Listed here are 12 crystals of four elements with their band gaps, calculated with revPBE+D3(BJ) in Quantum ESPRESSO 7.5. All structures were first relaxed with PBEsol. Mean atomic masses are taken from the formulas, not from the calculations.

| crystal | structure | band gap (eV) | mean atomic mass (u) |
|---|---|---|---|
| SiGeN2O | Cc | 4.0 | 28.95 |
| Mg2SiGeO6 | Cm | 3.6 | 24.53 |
| Al2Ga3BN6 | Cm | 3.1 | 29.83 |
| Na2Li2SO | R-3m | 2.0 | 17.99 |
| Al2GaInP4 | R3m | 1.3 | 45.30 |
| Na2Li2TeO | R-3m | 0.7 | 33.91 |
| AlGaInAs3 | Cc | 0.7 | 72.72 |
| Al3InSb3As | R3m | 0.6 | 79.50 |
| GaIn2Sb2As | Imm2 | 0.0 | 102.97 |
| GaIn2AsN2 | Imm2 | 0.0 | 67.05 |
| Cd3HgTe3S | Pm | 0.0 | 119.08 |
| GaCd4CuO6 | P2/m | 0.0 | 56.58 |

- Crystals with a larger band gap mostly have a lower mean atomic mass.
- Al3InSb3As and GaCd4CuO6 go against this tendency. The band gap of Al3InSb3As is larger (0.6 eV against 0.0 eV), yet its mean atomic mass is higher (79.50 u against 56.58 u).
- The 4 crystals that contain arsenic have a mean band gap of 0.3 eV. The others have a mean of 1.8 eV.